I run MACE-MPA-0+D3(BJ) calculations in MACE 0.3.16 for 14 crystals of four elements, and the table shows the resulting elastic constant C44 and Young's modulus. I include the mean atomic mass for comparison, but it comes straight from the formula, not from the calculations.

```
crystal             C44 (GPa)  Young's modulus (GPa)  mean atomic mass (u)
ScAlGaN3 (P3m1)         106.6                  315.3                  30.6
Mg2GeSnO6 (R3)          102.9                  254.2                  33.6
Cd2GeSnO6 (R3)           72.2                  200.0                  51.2
Mg4HfSiO8 (F-43m)        79.2                  187.8                  30.8
Ca2TiSnO6 (Fm-3m)        37.0                  161.9                  34.3
SrMnSeO6 (P312)          43.8                  126.4                  35.3
Mg3Zn4CdO8 (P3m1)        33.2                   98.6                  35.9
MgZn2CdO4 (R3m)          23.7                   87.0                  41.4
AlIn2AsP2 (P3m1)         25.0                   78.8                  65.6
LuBiS2O (P4/nmm)          7.3                   62.1                  92.8
Zn3Hg3SeS5 (P3m1)        14.4                   48.8                  86.4
SbAsTeSe2 (R3m)          25.6                   45.9                  96.4
MgBeHg2S4 (P3m1)         12.1                   41.2                  70.3
Zn3Cd2HgTe6 (P3m1)       11.7                   40.1                 115.6
```

Crystals with a higher Young's modulus mostly have a higher elastic constant C44 as well, though not without exception. Against this tendency, MgZn2CdO4 has a higher Young's modulus than SbAsTeSe2 (87.0 GPa against 45.9 GPa) and yet a lower elastic constant C44 (23.7 GPa against 25.6 GPa). LuBiS2O has the lowest elastic constant C44, 7.3 GPa, and ScAlGaN3 the highest, 106.6 GPa.